We report the mean nearest-neighbour distance, layer spacing and band gap of 6 sheets that contain tellurium, calculated at the PBE+D3(BJ) level with GPAW.

```
crystal,form,mean nearest-neighbour distance (Å),layer spacing (Å),band gap (eV)
SbAsTeSe2,"parallel, Se over Se",2.7685,10.4190,0.46
NbWTe4,2 layers,2.7611,6.7192,0.00
ZnSnTe2,"parallel, Te over Zn",2.7061,8.2063,0.25
WTeSe,"turned 180°, Te over Se",2.6029,7.2667,0.84
CuTe,3 layers,2.5876,6.7795,0.00
TiTeS,3 layers,2.5225,6.1242,0.00
```

A larger band gap is, for the most part, accompanied by a larger layer spacing. One exception is WTeSe relative to SbAsTeSe2. The band gap is 0.84 eV for WTeSe and 0.46 eV for SbAsTeSe2, but the layer spacing of WTeSe, 7.2667 Å, is smaller than the 10.4190 Å of SbAsTeSe2.